For 11 crystals of space group I4/m, formation energy, band gap and lattice parameter a were computed with SIESTA at the optB88-vdW level and are collected below.

```
crystal     formation energy (eV/atom)  band gap (eV)  a (Å)
La6GaIn8Ge                       -0.59           0.00   8.70
ZrW4N5                           -0.65           0.00   7.01
ZrHf4N5                          -2.15           0.00   7.21
ZrTi4N5                          -2.15           0.00   6.85
Ba2ZrPbO6                        -2.85           1.51   6.04
Ba2NbBiO6                        -2.85           2.34   6.07
Sr2NbSnO6                        -2.86           0.00   5.79
Ba2HfPbO6                        -2.87           1.53   6.02
Sr2TiSnO6                        -3.05           2.63   5.65
Sr2ZrSnO6                        -3.13           3.53   5.78
Sr2HfSnO6                        -3.16           3.70   5.76
```

Lattice parameters a range from 5.65 Å for Sr2TiSnO6 to 8.70 Å for La6GaIn8Ge. A higher formation energy mostly goes with a larger lattice parameter a, though not in every case. An exception is ZrW4N5, whose formation energy of -0.65 eV/atom exceeds that of ZrHf4N5 (-2.15 eV/atom), yet whose lattice parameter a (7.01 Å) is smaller than that of ZrHf4N5 (7.21 Å).